# Table of bulk moduli for crystals of three elements

Below are 15 crystals of three elements. Their bulk moduli come from calculations with LDA in the unnamed plane-wave code. The column with the mean atomic mass needs no calculation. The formula is enough to find it.

```
crystal	bulk modulus (GPa)	mean atomic mass (u)
CsPbBr3 (cubic perovskite)	25	115.96
ZrTeSe (P4/nmm)	65	99.27
HfGeS (P4/nmm)	145	94.39
ScRh3C (Pm-3m)	256	73.14
Nb2GaC (P6_3/mmc)	201	66.89
ZnSiAs2 (I-42d)	81	60.83
LaOF (P4/nmm)	128	57.97
ScCo3C (Pm-3m)	253	46.75
TcAgO4 (I4_1/a)	71	44.81
Ca3GeO (Pm-3m)	71	41.77
YOF (R-3m)	160	41.30
Ti2AlN (P6_3/mmc)	174	34.18
Sc2AlC (P6_3/mmc)	96	32.23
FeAl2O4 (spinel)	217	24.83
MgCO3 (R-3c)	121	16.86
```

For these crystals, the bulk modulus does not follow the mean atomic mass in any clear way. Of the crystals in the table, 3 contain scandium. On average, their bulk modulus is 202 GPa. For the remaining ones it is 122 GPa. The bulk modulus is highest for ScRh3C, at 256 GPa. It is lowest for CsPbBr3, at 25 GPa.